Point defects in crystals that contain germanium: gap between filled and empty levels and defect formation energy

Below you find the gap between filled and empty levels and defect formation energy of 9 point defects in crystals that contain germanium. None of these values were measured. They were calculated with PBE in VASP.

| crystal | crystal structure | defect | gap between filled and empty levels (eV) | defect formation energy (eV) |
|---|---|---|---|---|
| SiGeS4 | I-4 | Si-on-S antisite, cell of 30 atoms | 1.3 | 2.8 |
| Si7Ge3 | C2 | Si vacancy (site 3 of 4), cell of 39 atoms | 0.0 | 3.3 |
| Si3GeO8 | Pmmm | O vacancy (site 4 of 4), cell of 35 atoms | 2.5 | 6.3 |
| Zn2GeSnO6 | R3 | Sn-on-Zn antisite (site 2 of 2), cell of 40 atoms | 0.4 | 2.1 |
| Hf3GeO8 | P-43m | H interstitial, cell of 25 atoms | 0.0 | 3.6 |
| Si5Ge3C2 | C2 | Ge-on-Si antisite (site 2 of 3), cell of 30 atoms | 0.6 | 0.0 |
| Si3GeC2 | C2 | C vacancy (site 2 of 3), cell of 35 atoms | 0.1 | -1.3 |
| Cs2TiGe3O9 | P6_3/m | Ge vacancy, cell of 29 atoms | 0.0 | 10.2 |
| Ge5Sn3 | P3m1 | Sn-on-Ge antisite (site 4 of 5), cell of 32 atoms | 0.0 | 0.0 |

Next, compare the gap between filled and empty levels with the defect formation energy. In this table, the two show no clear relation. Some crystals contain silicon. There are 5 of them. On average, their gap between filled and empty levels is 0.9 eV. For the others, the average is 0.1 eV.

Each defect is neutral. Any atom that is added or removed is exchanged with its pure element.